### Computed values for crystals that contain manganese: maximum atomic spin moment, volume per atom and formation energy

Calculations with PBE+U in VASP 6.6.1 give the maximum atomic spin moment, volume per atom and formation energy of the 11 crystals that contain manganese listed in the table below.

| crystal | structure | max. spin moment of an atom (μB) | volume per atom (Å³) | formation energy (eV/atom) |
|---|---|---|---|---|
| MnFe3Ag3O8 | R-3m | 4.3 | 12.43 | -1.26 |
| LiMnCdF6 | C2/c | 3.8 | 12.83 | -2.79 |
| Na5Mn7O16 | P2/m | 4.0 | 11.70 | -1.92 |
| Mn3AgF10 | Fddd | 4.0 | 14.59 | -2.58 |
| MnCrCu2O4 | C2/c | 4.5 | 11.56 | -1.50 |
| NaZrMnF7 | Cmcm | 4.7 | 14.99 | -3.54 |
| K2MnSi3O9 | R3 | 3.1 | 14.36 | -2.79 |
| Sr2CaMn2O7 | Cmcm | 3.0 | 12.25 | -2.61 |
| YMn3CuO8 | P3m1 | 3.3 | 11.59 | -2.08 |
| V8MnHg3O16 | Pm | 4.6 | 12.49 | -2.09 |
| Lu3MnO6 | Cmc2_1 | 3.8 | 12.49 | -3.53 |

A higher formation energy mostly goes together with a smaller volume per atom in this table, although some crystals depart from this. Exceptions exist, and Mn3AgF10 and Lu3MnO6 provide one. Although Mn3AgF10 has the higher formation energy of the two, -2.58 eV/atom against -3.53 eV/atom, its volume per atom of 14.59 Å³ is larger than that of Lu3MnO6, 12.49 Å³. It is useful to split the table. The 3 crystals that contain fluorine average -2.97 eV/atom in formation energy, while the others average -2.22 eV/atom. The highest formation energy in the table belongs to MnFe3Ag3O8 (-1.26 eV/atom), the lowest to NaZrMnF7 (-3.54 eV/atom).